So far, 9 crystals that contain indium have been calculated with PBEsol in the unnamed plane-wave code, and their bulk modulus, density and longitudinal speed of sound are listed in the table.

| crystal | structure | bulk modulus (GPa) | density (g/cm³) | longitudinal speed of sound (km/s) |
|---|---|---|---|---|
| NaInS2 | Pna2_1 | 32.45 | 3.1 | 3.8 |
| NaInS2 | R-3m | 50.97 | 4.0 | 4.8 |
| SrMg2InSn | I4mm | 40.90 | 4.5 | 4.2 |
| Ga2InAsP2 | Cc | 73.02 | 4.8 | 5.2 |
| AlInBSb3 | Imm2 | 59.06 | 5.4 | 4.2 |
| Sc3InN4 | Pmmm | 204.02 | 5.5 | 8.4 |
| ScIn3N4 | Pm | 138.98 | 6.1 | 5.8 |
| GaIn3N4 | Pm | 144.55 | 6.8 | 5.8 |
| InAgAu2 | I-4m2 | 128.11 | 14.4 | 3.4 |

Among these crystals, InAgAu2 has the highest density (14.4 g/cm³) and NaInS2 (Pna2_1) the lowest (3.1 g/cm³). Looking across the table, density and bulk modulus tend to rise together, although the trend is not strict. Against this trend, InAgAu2 has a higher density than Sc3InN4 (14.4 g/cm³ and 5.5 g/cm³), but its bulk modulus of 128.11 GPa is lower than the 204.02 GPa of Sc3InN4. From calculations of this kind alone, it cannot be said whether every one of these crystals can be made. Some exist only on paper.